Crystals that contain oxygen: minimum direct gaps

For 8 crystals that contain oxygen, we compute the minimum direct gaps with r2SCAN+D3(BJ), using the unnamed plane-wave code, and collect the results in the table below. For the geometry, we rely on a prior relaxation with PBE. The formula of each crystal fixes its mean atomic mass, so this column is not a result of the calculations.

| crystal | structure | mean atomic mass (u) | minimum direct gap (eV) |
|---|---|---|---|
| GeO2 | C2/m | 34.9 | 2.228 |
| Zr3TiO8 | Pmm2 | 37.5 | 3.116 |
| Li2PdO2 | Immm | 30.5 | 2.080 |
| Zn3CdO4 | P3m1 | 46.6 | 0.578 |
| La2LuYO6 | Pm | 63.8 | 4.541 |
| HfTi3O8 | C2/m | 37.5 | 2.281 |
| Zr3HfO8 | Pmm2 | 48.3 | 4.768 |
| Ta2NbVO10 | Amm2 | 47.6 | 2.310 |

Crystals with a higher mean atomic mass tend to have a larger minimum direct gap as well. The trend breaks for Zn3CdO4 and GeO2. Although the mean atomic mass of Zn3CdO4 is higher (46.6 u, compared with 34.9 u for GeO2), the minimum direct gap of Zn3CdO4 is smaller (0.578 eV, compared with 2.228 eV). Of all the crystals here, Zr3HfO8 shows the largest minimum direct gap, at 4.768 eV, while Zn3CdO4 shows the smallest minimum direct gap, at 0.578 eV. With a mean atomic mass of 48.3 u for Zr3HfO8 and 47.6 u for Ta2NbVO10, the two crystals are almost equal in this respect, yet the minimum direct gap is 4.768 eV for Zr3HfO8 and 2.310 eV for Ta2NbVO10.